This table collects the band gap, electron affinity and ionisation energy of 12 films that contain germanium. Each value was calculated in GPAW with HSE06@PBE. The geometries had been optimized with LDA prior to the calculations reported here.

| crystal | crystal structure | film | band gap (eV) | electron affinity (eV) | ionisation energy (eV) |
|---|---|---|---|---|---|
| Si2Ge3Sn(010) | Imm2 | 6.0 Å, H-capped | 1.693 | 2.9 | 4.5 |
| MgGeN2(100) | Pna2_1 | 13.7 Å | 2.767 | 3.0 | 5.7 |
| Zn2GeS4(101) | I-42m | 4.7 Å | 3.983 | 3.1 | 7.1 |
| SiGe4(100) | C2/m | 11.4 Å, H-capped | 1.634 | 3.3 | 4.9 |
| GeSnS2(010) | Cm | 3.9 Å | 1.705 | 3.6 | 5.3 |
| SiGeN2O(010) | Cc | 11.2 Å | 3.895 | 3.6 | 7.5 |
| MgGeO3(11-20) | R-3 | 4.9 Å | 4.476 | 3.7 | 8.2 |
| Cs2GeCl6(111) | Fm-3m | 5.7 Å | 3.803 | 3.7 | 7.5 |
| GeSnTe2(010) | Cm | 8.5 Å | 0.781 | 3.8 | 4.6 |
| ZnGeN2(100) | Pna2_1 | 13.5 Å | 2.419 | 4.0 | 6.4 |
| Ge5Te4S(010) | Cm | 6.1 Å | 0.746 | 4.1 | 4.8 |
| GeO2(100) | rutile | 4.4 Å | 4.398 | 5.6 | 10.0 |

A crystal with a higher ionisation energy usually also has a larger band gap, with some exceptions. Ge5Te4S(010) and Si2Ge3Sn(010) run against this tendency. Ge5Te4S(010) has the higher ionisation energy of the two (4.8 eV and 4.5 eV), while its band gap is smaller (0.746 eV and 1.693 eV). Splitting the table by whether the crystals contain oxygen gives a mean band gap of 4.256 eV for those 3 and 2.170 eV for the rest.